We calculated the ionisation energy, electron affinity and band gap of 11 films that contain selenium with HSE06@PBE, using GPAW, and list them in the table. All structures had been relaxed with PBE before the properties were calculated with a different method.

| crystal | crystal structure | film | ionisation energy (eV) | electron affinity (eV) | band gap (eV) |
|---|---|---|---|---|---|
| LiSbSe2(010) | P2_1/m | 14.4 Å | 5.1 | 4.476 | 0.7 |
| GaInTeSe(100) | C2 | 8.4 Å | 5.2 | 3.868 | 1.3 |
| Bi2Se3(100) | Pnma | 5.8 Å | 5.9 | 4.305 | 1.6 |
| In2SeS(100) | Pmn2_1 | 8.2 Å | 6.3 | 4.232 | 2.0 |
| Zn2TeSe(110) | – | 9 Å, Se at the surface | 5.9 | 3.873 | 2.1 |
| SrSnSe2(11-20) | R-3m | 8.8 Å | 4.5 | 2.338 | 2.1 |
| In2Se3(110) | Imm2 | 7.7 Å | 6.6 | 4.343 | 2.3 |
| Zn2CdSe2S(010) | Cm | 6.1 Å | 6.4 | 3.709 | 2.7 |
| ZnSe(110) | zinc blende | 6.1 Å | 6.4 | 3.542 | 2.9 |
| MgCdSeS(11-20) | R3m | 8.4 Å | 6.8 | 3.785 | 3.0 |
| CaSe(001) | rock salt | 8.9 Å | 5.4 | 1.936 | 3.4 |

Of the crystals in the table, LiSbSe2(010) has the largest electron affinity, at 4.476 eV, while CaSe(001) has the smallest, at 1.936 eV. Crystals with a larger electron affinity tend to have a smaller band gap. In2Se3(110) and GaInTeSe(100) provide a counterexample. The electron affinity of In2Se3(110) is larger (4.343 eV against 3.868 eV), but the band gap of In2Se3(110) is larger (2.3 eV against 1.3 eV). The comparison of MgCdSeS(11-20) and SrSnSe2(11-20) gives one more exception, because MgCdSeS(11-20) has the larger electron affinity (3.785 eV against 2.338 eV) and still a band gap that is larger, namely 3.0 eV for MgCdSeS(11-20) compared with 2.1 eV for SrSnSe2(11-20).